Crystals that contain scandium: Young's modulus, longitudinal speed of sound and formation energy

This screening covers 8 crystals that contain scandium. For each crystal, the Young's modulus, longitudinal speed of sound and formation energy were computed at the r2SCAN level using the unnamed plane-wave code.

```json
[
  {"crystal": "Sc4AlRu3 (Im-3m)", "Young's modulus (GPa)": 159.05, "longitudinal speed of sound (km/s)": 5.9, "formation energy (eV/atom)": -0.58},
  {"crystal": "ScAlGa2N4 (P-42m)", "Young's modulus (GPa)": 211.87, "longitudinal speed of sound (km/s)": 7.9, "formation energy (eV/atom)": -1.12},
  {"crystal": "Sc4AlN5 (Immm)", "Young's modulus (GPa)": 395.73, "longitudinal speed of sound (km/s)": 10.2, "formation energy (eV/atom)": -1.97},
  {"crystal": "YSc4N5 (Immm)", "Young's modulus (GPa)": 369.05, "longitudinal speed of sound (km/s)": 9.3, "formation energy (eV/atom)": -2.11},
  {"crystal": "Sc3HfN4 (Pm-3m)", "Young's modulus (GPa)": 439.35, "longitudinal speed of sound (km/s)": 8.4, "formation energy (eV/atom)": -2.19},
  {"crystal": "ScAuO2 (R-3m)", "Young's modulus (GPa)": 121.06, "longitudinal speed of sound (km/s)": 5.0, "formation energy (eV/atom)": -2.44},
  {"crystal": "CsScWMoO8 (P3m1)", "Young's modulus (GPa)": 47.84, "longitudinal speed of sound (km/s)": 3.7, "formation energy (eV/atom)": -2.65},
  {"crystal": "Sc2O3 (Pnma)", "Young's modulus (GPa)": 212.74, "longitudinal speed of sound (km/s)": 8.1, "formation energy (eV/atom)": -3.72}
]
```

Of all crystals listed, Sc4AlRu3 has the highest formation energy (−0.58 eV/atom). Sc2O3 has the lowest formation energy (−3.72 eV/atom). No clear trend links the longitudinal speed of sound to the formation energy here. 3 crystals in the table contain aluminium. Their mean formation energy is −1.22 eV/atom. The remaining crystals average −2.62 eV/atom.